Here we collect calculated defect formation energy, maximum shift of a host atom and outward shift of the neighbours for 13 point defects in crystals that contain sulfur. The calculations used PBEsol and were run in the unnamed plane-wave code.

```
crystal      crystal structure                                                                  defect  defect formation energy (eV)  max. shift of a host atom (Å)  mean outward shift of neighbours (Å)
In2CS                     P3m1                              In vacancy (4-fold site), cell of 35 atoms                           2.3                            0.4                                 0.400
ZrHf2Te2S4                   –                                     Hf vacancy, sheet, cell of 35 atoms                           5.9                            1.0                                 0.307
Ti3SeS5                      –                       Ti vacancy (next to 6 S), sheet, cell of 26 atoms                           5.7                            1.4                                 0.279
CoSbS                    P2_13                                     Sb-on-Co antisite, cell of 24 atoms                           3.4                            0.4                                 0.279
CoNi2S4                 spinel                                             S vacancy, cell of 27 atoms                           2.2                            0.2                                 0.105
Sn4Pb2Se3S3                 Pm              Se-on-Pb antisite (next to 5 S and 1 Se), cell of 24 atoms                           2.1                            0.6                                 0.097
PtS                   P4_2/mmc  Pt vacancy, −0.75% biaxial strain in the (001) plane, cell of 31 atoms                           1.1                            0.2                                -0.021
Cu3PS4                  Pmn2_1                              Cu vacancy (site 2 of 2), cell of 31 atoms                           0.5                            0.1                                -0.044
CuIrGeS4                  Imma                                     Ir-on-Ge antisite, cell of 28 atoms                           0.4                            0.1                                -0.059
GaInS3                     R3c                                     Ga-on-In antisite, cell of 40 atoms                           0.1                            0.1                                -0.105
Zn2SeS                    P3m1                                             S vacancy, cell of 35 atoms                           3.8                            0.8                                -0.249
Mg2TeS                    P3m1                     Mg vacancy (next to 1 S and 3 Te), cell of 35 atoms                           3.5                            0.4                                -0.296
Cd3SeS2                     Cm                              Se vacancy (site 1 of 2), cell of 35 atoms                           2.6                            0.7                                -0.361
```

The maximum shift of a host atom and the defect formation energy tend to go together in this table: a larger maximum shift of a host atom usually comes with a higher defect formation energy. The Se-on-Pb antisite in Sn4Pb2Se3S3 and the In vacancy in In2CS go against this trend. The Se-on-Pb antisite in Sn4Pb2Se3S3 has the larger maximum shift of a host atom of the two (0.6 Å against 0.4 Å), yet its defect formation energy (2.1 eV) is lower than that of the In vacancy in In2CS (2.3 eV). The mean maximum shift of a host atom is 0.9 Å for the 4 crystals that contain selenium and 0.3 Å for all others. We treat only neutral defects, and the defect energies assume that atoms are exchanged with the pure elements.